Crystals of two elements: mean nearest-neighbour distance, basal-plane product of resistivity and mean free path and density of states near the Fermi level

For this table we took 8 crystals of two elements and ran AM05 calculations in SIESTA 5.4.2 to get their mean nearest-neighbour distance, basal-plane product of resistivity and mean free path and density of states near the Fermi level.

| crystal | mean nearest-neighbour distance (Å) | basal-plane product of resistivity and mean free path (×10⁻¹⁶ Ω m²) | DOS within 0.2 eV of the Fermi level (states/eV per atom) |
|---|---|---|---|
| Ta2C (CdI2 type) | 2.1748 | 24.18 | 0.24 |
| WN (WC type) | 2.1848 | 5.45 | 0.50 |
| NbN (WC type) | 2.2177 | 50.77 | 0.12 |
| NbP (WC type) | 2.5234 | 44.44 | 0.26 |
| AlCu (R-3m) | 2.5872 | 6.92 | 0.30 |
| CuPt (R-3m) | 2.6327 | 6.51 | 0.41 |
| MgAg (R-3m) | 2.9043 | 9.23 | 0.31 |
| AgBi2 (R-3m) | 3.0480 | 7.68 | 0.46 |

On the whole, density of states near the Fermi level and basal-plane product of resistivity and mean free path pulled in opposite directions here. Where the density of states near the Fermi level was higher, the basal-plane product of resistivity and mean free path was mostly smaller. One exception was NbP against Ta2C. NbP had the higher density of states near the Fermi level (0.26 states/eV per atom against 0.24 states/eV per atom), yet its basal-plane product of resistivity and mean free path was larger, 44.44 ×10⁻¹⁶ Ω m² against 24.18 ×10⁻¹⁶ Ω m².